Calculated values: Poisson's ratio and mean nearest-neighbour distance of crystals of space group P-1

For 18 crystals of space group P-1, the Poisson's ratio and mean nearest-neighbour distance were computed with SevenNet-0 using SevenNet, and the results are given in the table.

```
crystal        Poisson's ratio  mean nearest-neighbour distance (Å)
Si2GeSnO8                 0.26                                 1.82
SiGe2SnO8                 0.27                                 1.86
HfSiGePbO8                0.30                                 1.88
BaGe2O5                   0.25                                 1.92
LaLuTa2O8                 0.32                                 1.98
KLi4TaO5                  0.24                                 2.02
Y4TiNi3O12                0.32                                 2.02
Mg4Zn2CoNiF16             0.31                                 2.02
HfTiTaNbO8                0.35                                 2.03
Y4Ti3NiO12                0.34                                 2.06
Ta4S5O5                   0.34                                 2.07
Na4Ta3SbO12               0.20                                 2.08
Sr4Hf3NbO12               0.31                                 2.18
YSc6GaN8                  0.29                                 2.23
K4TeO5                    0.27                                 2.25
NbMo3                     0.42                                 2.72
Na3Y3Se2S4                0.27                                 2.81
Cs3Mg3Br5Cl4              0.30                                 2.83
```

The highest Poisson's ratio belongs to NbMo3 (0.42), the lowest to Na4Ta3SbO12 (0.20). A trend linking the mean nearest-neighbour distance to the Poisson's ratio cannot be discerned among these values.